This table holds ionisation energy, electron affinity and minimum direct gap of 15 single layers. Each value is an LDA result from VASP 6.6.1. Before these calculations, all structures had been relaxed with PBE+D3(BJ).

```json
[
  {"crystal": "ZrSn3Se8", "ionisation energy (eV)": 6.150, "electron affinity (eV)": 6.00, "minimum direct gap (eV)": 0.145},
  {"crystal": "TiBrN", "ionisation energy (eV)": 6.462, "electron affinity (eV)": 5.95, "minimum direct gap (eV)": 0.511},
  {"crystal": "Hf3Se2S4", "ionisation energy (eV)": 6.040, "electron affinity (eV)": 5.35, "minimum direct gap (eV)": 0.856},
  {"crystal": "TiSn4S10", "ionisation energy (eV)": 6.607, "electron affinity (eV)": 6.09, "minimum direct gap (eV)": 0.868},
  {"crystal": "ZrHfS4", "ionisation energy (eV)": 6.524, "electron affinity (eV)": 5.55, "minimum direct gap (eV)": 0.998},
  {"crystal": "SnSe2", "ionisation energy (eV)": 6.162, "electron affinity (eV)": 5.52, "minimum direct gap (eV)": 1.004},
  {"crystal": "Bi4Te5Se", "ionisation energy (eV)": 5.573, "electron affinity (eV)": 4.74, "minimum direct gap (eV)": 1.142},
  {"crystal": "Bi2TeSe2", "ionisation energy (eV)": 6.109, "electron affinity (eV)": 5.04, "minimum direct gap (eV)": 1.191},
  {"crystal": "Pt2SnSe6", "ionisation energy (eV)": 5.630, "electron affinity (eV)": 4.70, "minimum direct gap (eV)": 1.222},
  {"crystal": "MgGeBr6", "ionisation energy (eV)": 7.273, "electron affinity (eV)": 5.82, "minimum direct gap (eV)": 1.479},
  {"crystal": "GaTe", "ionisation energy (eV)": 5.549, "electron affinity (eV)": 4.12, "minimum direct gap (eV)": 1.809},
  {"crystal": "PtS2", "ionisation energy (eV)": 6.550, "electron affinity (eV)": 4.82, "minimum direct gap (eV)": 1.846},
  {"crystal": "NaNbCl6", "ionisation energy (eV)": 7.780, "electron affinity (eV)": 5.59, "minimum direct gap (eV)": 2.187},
  {"crystal": "ZnCdP2S6", "ionisation energy (eV)": 6.311, "electron affinity (eV)": 4.26, "minimum direct gap (eV)": 2.400},
  {"crystal": "LiPH2O2", "ionisation energy (eV)": 6.372, "electron affinity (eV)": 1.16, "minimum direct gap (eV)": 5.214}
]
```

Mostly, the electron affinity is smaller in crystals whose minimum direct gap is larger. The tendency does not always hold. For NaNbCl6, the minimum direct gap is larger than for Bi4Te5Se (2.187 eV against 1.142 eV), and still its electron affinity is larger (5.59 eV against 4.74 eV).

The same break shows for MgGeBr6 against Hf3Se2S4. With the larger minimum direct gap, 1.479 eV against 0.856 eV, MgGeBr6 still has an electron affinity that is larger, 5.82 eV against 5.35 eV. LiPH2O2 has the largest minimum direct gap in the table, 5.214 eV. ZrSn3Se8 has the smallest, 0.145 eV.